Below are the surface energy, electron affinity and ionisation energy of 11 films with (100) faces that contain oxygen, all calculated in GPAW at the PBEsol level.

```
crystal       crystal structure    film  surface energy (J/m²)  electron affinity (eV)  ionisation energy (eV)
WO3(100)                 P4/ncc  13.2 Å                    0.9                   7.555                   8.614
GeO2(100)              P4_12_12  10.0 Å                    0.5                   5.051                   8.279
Ta2ZnO6(100)           P4_2/mnm   4.7 Å                    1.0                   4.120                   7.600
AgIO4(100)                I-42m   5.2 Å                    0.1                   5.824                   6.895
SnSiO4(100)              Pmn2_1   8.9 Å                    1.4                   5.878                   6.419
InHO2(100)               Pmn2_1   8.2 Å                    1.3                   4.687                   6.273
ZnCdO2(100)              Pmn2_1   6.8 Å                    0.9                   5.000                   5.900
In2O3(100)                 Pbcn   8.0 Å                    1.1                   4.681                   5.859
ZrO2(100)              P4_2/nmc  10.8 Å                    1.2                   2.381                   5.824
Mg4ZnO5(100)               C2/m   8.6 Å                    3.1                   4.258                   4.366
Ca4P2O(100)              I4/mmm  11.1 Å                    1.0                   2.729                   2.926
```

At the extremes of electron affinity stand WO3(100) with 7.555 eV and ZrO2(100) with 2.381 eV. Broadly, electron affinity and ionisation energy rise together, so a larger electron affinity usually means a higher ionisation energy. ZnCdO2(100) goes against this: its electron affinity is larger than that of Ta2ZnO6(100) (5.000 eV against 4.120 eV), yet its ionisation energy is lower (5.900 eV against 7.600 eV).